The minimum direct gaps of 14 crystals of two elements were calculated with PBEsol in GPAW and are gathered in the table that follows. Structural relaxation was done separately, with HSE06, prior to the calculations reported here. Mean atomic masses are listed for reference. They follow from the formulas rather than from the calculations.

| crystal | structure | minimum direct gap (eV) | mean atomic mass (u) |
|---|---|---|---|
| ZnTe | P6_422 | 0.39 | 96.5 |
| CdSe | wurtzite | 0.50 | 95.7 |
| CdTe | zinc blende | 0.59 | 120.0 |
| SnS2 | Fd-3m | 1.32 | 60.9 |
| ZnS | P3m1 | 1.93 | 48.7 |
| ZnS | wurtzite | 1.98 | 48.7 |
| SnS2 | I-42d | 2.08 | 60.9 |
| Ta2O5 | Cmmm | 2.53 | 63.1 |
| SiS2 | I-42d | 3.31 | 30.7 |
| HfO2 | P2_1/c | 3.92 | 70.2 |
| GeO2 | I-42d | 4.33 | 34.9 |
| Li2O | antifluorite | 5.35 | 10.0 |
| SiO2 | I-42d | 6.77 | 20.0 |
| CaF2 | fluorite | 7.31 | 26.0 |

No crystal here exceeds CaF2 in minimum direct gap, and none falls below ZnTe, whose value of 0.39 eV compares with 7.31 eV for CaF2. As a rule, though with exceptions, a crystal whose mean atomic mass is higher has a smaller minimum direct gap. Among the crystals that break the pattern are HfO2 and ZnS (P3m1), where a higher mean atomic mass for HfO2 (70.2 u against 48.7 u) goes with a larger minimum direct gap (3.92 eV against 1.93 eV). The 5 crystals that contain oxygen have a mean minimum direct gap of 4.58 eV, while the remaining ones average 2.16 eV.